## Calculated effective electron mass and effective hole mass for crystals of three elements

We calculated the effective electron mass and effective hole mass of 12 crystals of three elements with WC, using Quantum ESPRESSO. The results are listed below. The crystal structures were relaxed with PBE before these calculations. The column for mean atomic mass comes from the formula, not from the calculations.

```
crystal            electron mass (mₑ)  mean atomic mass (u)  hole mass (mₑ)
YAlO3 (R-3c)                      1.1                  32.8             0.9
LaScO3 (P3m1)                     1.0                  46.4             1.9
TlReS4 (I4_1/amd)                 0.7                  86.5             0.8
YScO3 (R-3c)                      0.6                  36.4             0.8
AlTlH4 (C2/c)                     0.5                  39.2             0.5
LiGaS2 (I-42d)                    0.3                  35.2             0.6
Al4AsP3 (Amm2)                    0.3                  34.5             0.3
Al4As3P (Amm2)                    0.3                  45.5             0.2
YInN2 (P4/nmm)                    0.3                  57.9             0.7
Hf3TiS8 (P-4m2)                   0.2                  70.0             0.3
Na2ZnTe2 (P2_1/c)                 0.2                  73.3             0.4
Pb3SeS2 (I4/mmm)                  0.1                 127.4             0.1
```

The effective electron mass is largest for YAlO3, at 1.1 mₑ, and smallest for Pb3SeS2, at 0.1 mₑ. The effective electron mass and the effective hole mass tend to rise together: a larger effective electron mass usually comes with a larger effective hole mass.

The tendency does not hold for Al4As3P and Na2ZnTe2. Although Al4As3P has a larger effective electron mass (0.3 mₑ against 0.2 mₑ), its effective hole mass of 0.2 mₑ is smaller than the 0.4 mₑ of Na2ZnTe2. The 3 crystals that contain oxygen have a mean effective electron mass of 0.9 mₑ, the others a mean of 0.3 mₑ.